Table of mean nearest-neighbour distance and density of states near the Fermi level for films with (001) faces

Below are the mean nearest-neighbour distance and density of states near the Fermi level of 8 films with (001) faces. All values come from calculations with PBEsol in Quantum ESPRESSO.

| crystal | crystal structure | film | mean nearest-neighbour distance (Å) | DOS within 0.2 eV of the Fermi level (states/eV per atom) |
|---|---|---|---|---|
| Ti(001) | fcc | 18.3 Å | 2.814 | 1.85 |
| TiAu4(001) | I4/m | 5.9 Å | 2.780 | 0.93 |
| MoAs(001) | Pnma | 9.6 Å | 2.517 | 0.84 |
| LaMnSi2(001) | Cmcm | 8.0 Å | 2.513 | 0.64 |
| FeCo2Pt(001) | – | 9 Å, Fe at the surface | 2.447 | 0.96 |
| HfN(001) | rock salt | 11.2 Å | 2.207 | 0.31 |
| TiC(001) | rock salt | 8.6 Å | 2.104 | 0.18 |
| Ti4VN5(001) | Immm | 7.4 Å | 2.002 | 0.71 |

No crystal in the table has a density of states near the Fermi level above that of Ti(001), which is 1.85 states/eV per atom, and none has one below that of TiC(001), which is 0.18 states/eV per atom. The mean nearest-neighbour distance mostly follows the density of states near the Fermi level: crystals with a higher density of states near the Fermi level generally show a larger mean nearest-neighbour distance. An exception can be seen in FeCo2Pt(001) and MoAs(001). With a density of states near the Fermi level of 0.96 states/eV per atom against 0.84 states/eV per atom, FeCo2Pt(001) has the higher density of states near the Fermi level, and still its mean nearest-neighbour distance is smaller: 2.447 Å against 2.517 Å for MoAs(001).